**Calculated minimum direct gaps of crystals that contain aluminium**

Calculated minimum direct gaps are given for 14 crystals that contain aluminium. The calculations used PBEsol and were run in VASP. The input structures were relaxed with PBE prior to this work. The mean atomic mass requires no calculation beyond the formula of each crystal.

```
crystal             mean atomic mass (u)  minimum direct gap (eV)
AlGaInAs3 (Imm2)                    72.7                    0.206
AlInHgTe2Se2 (C2)                  107.9                    0.721
Al2InN3 (P3m1)                      35.1                    1.042
HfAl2PbO6 (P-3m1)                   53.6                    1.657
Sc4AlInN6 (C2)                      33.8                    1.685
Al3GaIn4O12 (R3)                    40.1                    2.073
Al2GaInO6 (Cm)                      33.5                    2.098
LaScAl2O6 (P4/mmm)                  33.4                    2.448
MgAlInO4 (R3m)                      32.9                    2.590
Sr4AlSbO8 (C2/m)                    44.8                    2.708
YAlO3 (C2/m)                        32.8                    3.918
YSc2AlO6 (R3)                       30.2                    4.448
Al2SiO5 (Cmcm)                      20.3                    5.257
AlPO4 (P2_1)                        20.3                    5.411
```

There is a tendency for the mean atomic mass to be lower in crystals whose minimum direct gap is larger, with some exceptions. A counterexample is Sr4AlSbO8 against Sc4AlInN6: its minimum direct gap is larger (2.708 eV against 1.685 eV), but its mean atomic mass of 44.8 u is higher than the 33.8 u of Sc4AlInN6. The minimum direct gap ranges from 0.206 eV for AlGaInAs3 to 5.411 eV for AlPO4.